# Table of density of states near the Fermi level, mean nearest-neighbour distance and work function for films that contain gallium

Here are 8 films that contain gallium. For each one we give the density of states near the Fermi level, mean nearest-neighbour distance and work function, calculated with vdW-DF-C09 in SIESTA.

```
crystal           crystal structure                     film  DOS within 0.2 eV of the Fermi level (states/eV per atom)  mean nearest-neighbour distance (Å)  work function (eV)
Ga5Bi2Sb3(100)                    –  14 Å, Bi at the surface                                                       0.42                               2.8539               4.160
GaSb(100)                         –  14 Å, Sb at the surface                                                       0.45                               2.8334               4.362
Ga4Ni3(001)                    C2/m                    9.3 Å                                                       0.53                               2.3916               4.310
La3Al2Ga3Sn(100)                  –  13 Å, Sn at the surface                                                       0.91                               2.8623               3.058
La3ZnAl2Ga3(100)                  –  13 Å, Zn at the surface                                                       0.91                               2.8285               2.805
La3Al2Ga3In(100)                  –  13 Å, In at the surface                                                       0.94                               2.8632               3.146
LaAlGa(100)                       –  13 Å, Al at the surface                                                       0.94                               2.8424               3.015
LaGa2(001)                     Imma                    4.2 Å                                                       1.13                               2.7940               2.526
```

The highest density of states near the Fermi level belongs to LaGa2(001) (1.13 states/eV per atom). The lowest density of states near the Fermi level belongs to Ga5Bi2Sb3(100) (0.42 states/eV per atom). Compare the density of states near the Fermi level with the work function. On the whole, a higher density of states near the Fermi level comes with a smaller work function.

Take La3Al2Ga3In(100) and La3ZnAl2Ga3(100). The density of states near the Fermi level of La3Al2Ga3In(100) is higher, 0.94 states/eV per atom against 0.91 states/eV per atom. But its work function is larger, 3.146 eV against 2.805 eV. Among the crystals that contain lanthanum, 5 in all, the mean density of states near the Fermi level is 0.97 states/eV per atom. Among the others it is 0.47 states/eV per atom.